This table gives calculated values of the band gap, effective electron mass and effective hole mass for 9 crystals that contain niobium. The calculations used PBEsol as implemented in VASP.

```
crystal              band gap (eV)  electron mass (mₑ)  hole mass (mₑ)
Nb4Fe3RuSb4 (P-43m)            0.4               0.304            0.94
NaLiTaNbSe6 (R3)               0.4               0.429            0.39
NbCuO3 (R3c)                   0.5               0.682            2.18
NbAg3Te3S (R3m)                0.9               1.032            0.38
Ta2NbN5 (Cmc2_1)               0.9               0.378            0.55
K6NbVSe8 (R3)                  1.3               1.224            1.08
LiLaNb2O7 (I-4m2)              1.6               0.495            1.51
LaNbSn2O6 (R-3)                2.0               0.866            0.65
NbAlSiGeO8 (I-4m2)             3.3               1.587            2.38
```

On the whole, the band gap and the effective electron mass rise together: where the band gap is larger, the effective electron mass is mostly larger too. LiLaNb2O7 and NbAg3Te3S go against this tendency. The band gap of LiLaNb2O7 is larger (1.6 eV against 0.9 eV), while its effective electron mass is smaller: 0.495 mₑ against 1.032 mₑ. Measured band gaps are usually larger than those obtained with PBEsol. Calculations of this kind do not show whether all of these crystals can be made, and some of them exist only on paper.